**Ionisation energy and minimum direct gap, calculated for films that contain germanium**

This table holds calculated ionisation energy and minimum direct gap for 16 films that contain germanium. The method was PBE, and the program was GPAW 26.7.0.

```
crystal,crystal structure,film,ionisation energy (eV),minimum direct gap (eV)
GeSiC2(110),I-42d,"6.4 Å, H-capped",4.904,2.572
Li4SiGeS6(010),Cm,11.8 Å,5.967,2.494
SiGe2Sn(110),I-42d,"4.2 Å, H-capped",4.990,1.985
Ge2N2O(110),–,"9 Å, N at the surface",6.819,1.874
TiGeO4(010),Cmmm,6.5 Å,7.826,1.801
Ge3SO5(001),–,"11 Å, S at the surface",6.952,1.589
SiGe2(100),Pmn2_1,"6.0 Å, H-capped",4.720,1.521
SiGe3Sn2(010),Cm,"6.4 Å, H-capped",4.742,1.521
GeSnO4(010),P2_1/c,9.9 Å,7.553,0.993
Ge5Sn(11-20),P3m1,"8.4 Å, H-capped",4.518,0.849
SiGe5(010),Imm2,"18.1 Å, H-capped",4.373,0.822
GeSn(100),Pmm2,"6.6 Å, H-capped",4.647,0.820
Si3Ge(010),Imm2,"12.9 Å, H-capped",4.487,0.738
CaGa2GeTe(11-20),P6_3mc,4.2 Å,4.241,0.665
SiGe2C3(010),Cm,6.4 Å,4.691,0.595
Ge2SnPb(11-20),P3m1,4.5 Å,4.587,0.374
```

A larger minimum direct gap tends to go with a higher ionisation energy, though not without exceptions. The tendency fails for GeSiC2(110) and GeSnO4(010): minimum direct gap 2.572 eV against 0.993 eV, ionisation energy 4.904 eV against 7.553 eV. The crystal with the larger minimum direct gap, GeSiC2(110), has the lower ionisation energy. SiGe5(010) and SiGe2C3(010) are also an exception: SiGe5(010) has the larger minimum direct gap (0.822 eV against 0.595 eV), yet its ionisation energy is lower (4.373 eV against 4.691 eV). The largest minimum direct gap is that of GeSiC2(110), at 2.572 eV, and the smallest is that of Ge2SnPb(11-20), at 0.374 eV.